Crystals of space group P-3m1, calculated volume per atom, density and formation energy

Calculated values (SevenNet-0, SevenNet 0.13.0) of the volume per atom, density and formation energy are listed for 6 crystals of space group P-3m1. No calculation is needed for the mean atomic mass, which follows from the formula.

```
crystal,mean atomic mass (u),volume per atom (Å³),density (g/cm³),formation energy (eV/atom)
La2SO2,68,19.9,5.70,-3.203
Sc2InN3,41,11.9,5.75,-1.217
ZrTa2C3,82,11.8,11.45,-0.753
Ni3RuSi2,56,11.7,7.92,-0.510
HfTa2C3,96,11.6,13.70,-0.791
TiTa2C3,74,10.9,11.31,-0.767
```

La2SO2 has the largest volume per atom in the table, 19.9 Å³, and TiTa2C3 the smallest, 10.9 Å³. In most cases, the crystal with the larger volume per atom has the lower density. This does not hold for ZrTa2C3 and Ni3RuSi2. The volume per atom of ZrTa2C3, 11.8 Å³, exceeds the 11.7 Å³ of Ni3RuSi2, but the density of ZrTa2C3 is higher: 11.45 g/cm³ against 7.92 g/cm³. Density is mean atomic mass over volume per atom. For ZrTa2C3 the numerator is 82 u, for Ni3RuSi2 it is 56 u, and this difference outweighs the larger volume per atom of ZrTa2C3. Hence ZrTa2C3 is denser than Ni3RuSi2. For the 3 crystals that contain tantalum, the volume per atom averages 11.4 Å³. For the remaining crystals it averages 14.5 Å³.